Here are 20 crystals of space group R-3m. We calculated their lattice thermal conductivity at 300 K and density with PBEsol, using GPAW 26.7.0.

```
crystal,lattice thermal conductivity at 300 K (W/(m K)),density (g/cm³)
RbBiS2,1.9,5.310
Ca2AsI,1.9,3.909
CsLaSe2,1.9,5.104
Ba2PCl,2.0,4.143
Sr2PCl,2.1,3.458
KBiS2,2.2,4.883
NaInS2,2.7,4.056
Sr2BrN,3.3,4.676
KLaS2,3.7,3.574
RbYS2,4.2,3.753
RbLuS2,4.6,5.326
CdCN2,6.3,4.888
NaCoO2,37.1,5.062
AlCuO2,60.1,5.075
B,113.7,2.516
B6As,133.5,3.620
GeC,142.5,5.696
BAs,209.8,5.164
B6O,238.6,2.636
BP,358.5,2.985
```

Compare the density with the lattice thermal conductivity at 300 K. There's no clear pattern in this table. Split the table. The 5 crystals that contain boron have a mean lattice thermal conductivity at 300 K of 210.8 W/(m K). The others have 18.4 W/(m K). The density of CsLaSe2 is 5.104 g/cm³. For BAs it's 5.164 g/cm³. Almost the same. But the lattice thermal conductivity at 300 K is 1.9 W/(m K) for one and 209.8 W/(m K) for the other.